For 7 crystals of space group P4/m, we calculated the formation energy and band gap with PBE, using VASP 6.6.1. The results are given below. No calculation enters the mean atomic mass, which is fixed by the chemical formula.

\begin{tabular}{lrrr}
\hline
crystal & mean atomic mass (u) & formation energy (eV/atom) & band gap (eV) \\
\hline
Sr4Zr3SnO12 & 46.74 & -3.045 & 3.78 \\
Sr4ZrSn3O12 & 49.49 & -2.497 & 2.61 \\
Li2BiSbO6 & 44.06 & -1.270 & 0.00 \\
Y4GaPd4Bi & 106.00 & -0.862 & 0.00 \\
LiAg2SbI6 & 110.58 & -0.325 & 0.24 \\
LiAu2SbI6 & 128.40 & -0.115 & 0.19 \\
LiCu2SbI6 & 101.72 & -0.096 & 0.28 \\
\hline
\end{tabular}

Values of the formation energy lie between −3.045 eV/atom, for Sr4Zr3SnO12, and −0.096 eV/atom, for LiCu2SbI6. The mean atomic mass mostly increases together with the formation energy. The trend does not hold for LiCu2SbI6 and LiAg2SbI6. Although the formation energy of LiCu2SbI6 is higher (−0.096 eV/atom compared with −0.325 eV/atom), its mean atomic mass is lower, at 101.72 u against 110.58 u. In the series LiCu2SbI6 −0.096 eV/atom, LiAg2SbI6 −0.325 eV/atom, LiAu2SbI6 −0.115 eV/atom, the formation energy does not change in one direction down the group. For the 3 crystals that contain oxygen, the mean formation energy is −2.271 eV/atom. The remaining crystals average −0.349 eV/atom.